The net spin moments per atom of crystals that contain nitrogen

The following table gives calculated values for 8 crystals that contain nitrogen: the net spin moments per atom, obtained with BLYP in SIESTA 5.4.2. The crystal structures were relaxed beforehand with PBEsol. Unlike the other columns, the mean atomic mass comes from the formula alone and was not calculated.

| crystal | structure | mean atomic mass (u) | net moment per atom (μB) |
|---|---|---|---|
| VW4N5 | I4/m | 85.6 | 0.221 |
| NbCrWN3 | R32 | 61.8 | 0.260 |
| CrWMoN3 | R32 | 62.3 | 0.263 |
| Cd2Co3Ni3N2 | Pmmm | 60.6 | 0.318 |
| Cd2Co3Ni3N2 | P4mm | 60.6 | 0.341 |
| Cd2Co3Ni3N2 | P-4m2 | 60.6 | 0.369 |
| Mn4Co4CN | P4/mmm | 48.2 | 1.431 |
| Fe3NiN | Pm-3m | 48.0 | 1.555 |

As a tendency, a higher mean atomic mass goes with a smaller net spin moment per atom. A few crystals may depart from it. Not every pair follows the tendency. CrWMoN3 has the higher mean atomic mass (62.3 u, compared with 61.8 u for NbCrWN3), yet its net spin moment per atom is larger (0.263 μB, compared with 0.260 μB). Among the crystals, 3 contain tungsten. Their mean net spin moment per atom is 0.248 μB, while the other crystals have a mean of 0.803 μB. No crystal in the table has a net spin moment per atom above that of Fe3NiN, which is 1.555 μB, and none has one below that of VW4N5, which is 0.221 μB.